Computed density and volume per atom for crystals that contain nitrogen

I calculated the density and volume per atom of 13 crystals that contain nitrogen with CHGNet 0.3.0, using the chgnet package, and collect the results in the table below. The mean atomic mass column requires no calculation, as it is determined by the formula of each crystal.

```
crystal,mean atomic mass (u),density (g/cm³),volume per atom (Å³)
ZrWSiN (R3m),79,9.34,14.095
LaTiNO2 (I2_12_12_1),47,6.19,12.490
Ti2N (rutile),37,4.93,12.328
ZrN (NiAs type),53,7.14,12.228
Nb5MoN6 (P-6m2),54,8.32,10.726
TaNbWMoN4 (Pmm2),76,11.95,10.594
Hf2Ti3N5 (R-3m),57,9.06,10.454
ZrTi3N4 (Cmmm),36,5.85,10.324
Ti4C3N (R-3m),30,4.99,10.040
ScBN2 (Cm),21,3.57,9.755
Ti6CN5 (P2/m),31,5.28,9.682
CrN (I4/mmm),33,6.09,9.003
Sc2B3N5 (R3m),19,3.62,8.829
```

Of the crystals in the table, ZrWSiN has the largest volume per atom, 14.095 Å³, and Sc2B3N5 has the smallest, 8.829 Å³. Crystals with a larger volume per atom tend to have a higher mean atomic mass as well, although the trend is not strict. I find a departure from this tendency in LaTiNO2 and TaNbWMoN4. The volume per atom is 12.490 Å³ for LaTiNO2 and 10.594 Å³ for TaNbWMoN4, so it is larger for LaTiNO2, yet the mean atomic mass of LaTiNO2, 47 u, is lower than the 76 u of TaNbWMoN4.